### Calculated maximum gap near the Fermi level and substitution energy of point defects in crystals that contain hafnium

We calculated the maximum gap near the Fermi level and substitution energy of 14 point defects in crystals that contain hafnium using r2SCAN+D3(BJ) as implemented in GPAW. The table below collects the values.

```
crystal,crystal structure,defect,max. gap near the Fermi level (eV),substitution energy (eV)
HfSe2,CdI2 type,"S-doped, cell of 27 atoms",0.82,-0.496
ZrHfSe2S2,P-3m1,"Cl-doped, cell of 24 atoms",0.86,-0.430
HfTiS4,P-3m1,"Sc-doped, cell of 24 atoms",0.67,-0.424
HfS2,CdI2 type,"Cl-doped, cell of 27 atoms",1.47,0.005
HfSnSe3S,P3m1,"Br-doped, cell of 24 atoms",0.50,0.009
HfSnS4,P3m1,"Cl-doped, cell of 24 atoms",1.47,0.058
HfSnSeS3,P3m1,"Cl-doped, cell of 24 atoms",0.97,0.080
HfSnSe4,P-3m1,"I-doped, cell of 24 atoms",0.75,0.513
ZrHf2Se4S2,Cm,"N-doped, cell of 27 atoms",1.13,1.048
Zr2HfS6,P-3m1,"Ti-doped, cell of 36 atoms",0.99,1.192
HfPtSe2S2,Pm,"P-doped, cell of 24 atoms",0.46,1.919
HfSeS,P3m1,"P-doped, cell of 27 atoms",0.93,2.451
Hf2Se3S,P-3m1,"As-doped, cell of 36 atoms",0.64,2.915
ZrHfS4,P2/m,"Bi-doped, cell of 24 atoms",1.33,5.541
```

Among these crystals, Bi-doped ZrHfS4 had the highest substitution energy, at 5.541 eV, and S-doped HfSe2 the lowest, at -0.496 eV. No clear link between the maximum gap near the Fermi level and the substitution energy emerged from these values.

The defects were neutral, and their energies referred to atoms exchanged with the pure elements.